# Calculated band gaps for crystals that contain bismuth

The following table gives calculated band gaps for 9 crystals that contain bismuth. The calculations used HSE03 and were carried out with VASP. Before the present calculations, each structure was relaxed with PBEsol. The column of mean atomic mass is computed from composition, not from the calculations. These calculations do not indicate which of the crystals can actually be made. Some of the entries exist only on paper.

```
crystal       structure  band gap (eV)  mean atomic mass (u)
Ca3BiN            Pm-3m           0.85                  68.6
AlBiO3              R3c           3.75                  56.8
CaMg2Bi2          P-3m1           0.99                 101.3
BaNaBi            P-62m           0.81                 123.1
Ba2TaBiO6           R-3           3.37                  76.1
Ba2BiSbCl2O4       Amm2           3.89                  74.0
BaBiClO2           Cmcm           4.19                  82.8
MgBi2O6          Pmn2_1           0.88                  59.8
Li3BiS3             R3c           3.23                  46.6
```

The values of the mean atomic mass and of the band gap appear unrelated across these crystals. For the 5 crystals that contain oxygen, the band gap averages 3.22 eV. The other crystals average 1.47 eV. Of the crystals listed, BaBiClO2 has the largest band gap (4.19 eV) and BaNaBi the smallest (0.81 eV).